# Results for crystals of three elements, minimum optical phonon frequency and longitudinal speed of sound

What follows is a table of minimum optical phonon frequency and longitudinal speed of sound for 18 crystals of three elements, computed with PET-OMAD-S in UPET.

```
crystal,structure,min. optical phonon at Γ (cm⁻¹),longitudinal speed of sound (km/s)
LiScTe4,P2_1/c,23.04,3.1
Pb2NCl,R-3m,51.43,3.2
Cd3Te2Se,P3m1,27.12,3.3
LiAgS2,Pnnm,50.17,3.8
Mg2Cd3Ag3,P-6m2,82.36,3.9
LiCoSe2,R-3m,154.64,4.2
GeSn2S3,P-3m1,-45.68,4.5
LiSbS3,R3c,97.28,4.7
Ta3Al2W3,R32,88.45,4.7
GaIn3P4,P-43m,64.07,4.9
ScAlPd2,Heusler,95.68,4.9
Hf4Ti3N7,C2/m,110.55,6.6
HfTiN2,C2/m,126.01,6.8
Zr2HfN3,P-3m1,122.75,6.8
ZrMoSi4,Cmme,103.08,6.8
HfTiC2,I4_1/amd,163.82,7.1
Li2SiO3,Cmc2_1,200.71,7.5
TiMo3N4,P-6m2,120.15,8.4
```

For LiScTe4 the longitudinal speed of sound is 3.1 km/s, the lowest in the set, whereas TiMo3N4 reaches 8.4 km/s, the highest. Mostly, the crystals with a higher longitudinal speed of sound also show a higher minimum optical phonon frequency. Compare ZrMoSi4 with LiCoSe2: ZrMoSi4 has the higher longitudinal speed of sound, 6.8 km/s against 4.2 km/s, while its minimum optical phonon frequency of 103.08 cm⁻¹ is lower than the 154.64 cm⁻¹ of LiCoSe2.

A negative entry in the phonon table is how an imaginary frequency is usually listed, and an imaginary mode means the structure is not stable in this form.